The following table contains the density and volume per atom of 11 crystals of space group Immm. These values were obtained by calculation with MACE-MPA-0, run in MACE.

| crystal | density (g/cm³) | volume per atom (Å³) |
|---|---|---|
| Rb2NiTe2 | 4.62 | 34.890 |
| Pb3Te2Se | 7.85 | 33.688 |
| TaNbV2S8 | 4.61 | 18.994 |
| Ti2NiSi6 | 3.89 | 15.321 |
| PtRh2 | 15.22 | 14.580 |
| Ca2MgO3 | 3.32 | 12.707 |
| Ni5Pd2 | 9.77 | 12.288 |
| HfNb2CN2 | 9.83 | 11.385 |
| TiGe3O8 | 5.47 | 9.961 |
| Mg3Cu2O5 | 4.81 | 9.675 |
| Mn3B4 | 6.55 | 7.537 |

Across these crystals, the volume per atom varied without any evident pattern with respect to the density. The densities reported here were the mean atomic mass divided by the volume per atom, taken in u and Å³ respectively and multiplied by 1.6605 to give g/cm³. With almost the same density (4.62 g/cm³ against 4.61 g/cm³), Rb2NiTe2 and TaNbV2S8 still differed markedly in volume per atom (34.890 Å³ against 18.994 Å³).